The band gap and effective hole mass of crystals that contain lead as calculated

The band gap and effective hole mass shown in the table for 6 crystals that contain lead are not measured but computed, using r2SCAN as implemented in GPAW 26.7.0. Before these calculations, the crystal structures had been relaxed with a different method, namely PBE.

| crystal | band gap (eV) | hole mass (mₑ) |
|---|---|---|
| TiSnPb2O6 (Fm-3m) | 2.995 | 0.844 |
| ZrHfPb2O6 (P4mm) | 2.606 | 0.626 |
| ZrTiPb2O6 (P4mm) | 2.129 | 0.577 |
| Ba3Ti2PbO9 (Amm2) | 1.571 | 1.511 |
| TiPbSO2 (P4mm) | 1.313 | 0.517 |
| ZnPbTe2 (P3m1) | 0.683 | 0.493 |

The band gap ranges from 0.683 eV for ZnPbTe2 up to 2.995 eV for TiSnPb2O6, so these two crystals mark the smallest and the largest band gap in the table. The table suggests that the band gap follows the effective hole mass in the same direction, so that a larger effective hole mass generally goes along with a larger band gap. Ba3Ti2PbO9 and ZrHfPb2O6 run against this tendency. Ba3Ti2PbO9 has the larger effective hole mass (1.511 mₑ against 0.626 mₑ), while its band gap of 1.571 eV is smaller than the 2.606 eV of ZrHfPb2O6.